# Formation energy, volume per atom and density of states near the Fermi level for crystals of space group P-6m2

For this exercise, 12 crystals of space group P-6m2 were calculated with PBEsol in GPAW, and the table gives their formation energy, volume per atom and density of states near the Fermi level.

```
crystal    formation energy (eV/atom)  volume per atom (Å³)  DOS within 0.2 eV of the Fermi level (states/eV per atom)
TiTaCo6                       -0.2594                 11.37                                                       1.17
InNi6Sn                       -0.1740                 12.43                                                       1.06
NiRh5                          0.0659                 13.22                                                       1.79
HfTaWC                        -0.1930                 15.00                                                       0.87
ScVInC                        -0.4980                 15.03                                                       0.49
In3Cu4Au                       0.1800                 17.14                                                       0.32
InAg6Sn                       -0.0574                 17.93                                                       0.30
HfTi2                          0.0735                 18.12                                                       1.03
MgGa5                         -0.0126                 18.44                                                       0.41
Zr4AlCd                       -0.2258                 20.57                                                       0.85
CsLaTi2S6                     -1.4661                 21.17                                                       0.28
SrAlGe                        -0.4810                 24.89                                                       0.41
```

If we order the crystals by volume per atom, the density of states near the Fermi level mostly falls along the list. Check Zr4AlCd and In3Cu4Au for yourself. Zr4AlCd has the larger volume per atom (20.57 Å³, against 17.14 Å³ for In3Cu4Au), yet its density of states near the Fermi level (0.85 states/eV per atom) is higher than that of In3Cu4Au (0.32 states/eV per atom). With volumes per atom of 17.93 Å³ and 18.12 Å³, InAg6Sn and HfTi2 are close in volume per atom, but their densities of states near the Fermi level (0.30 states/eV per atom and 1.03 states/eV per atom) are not.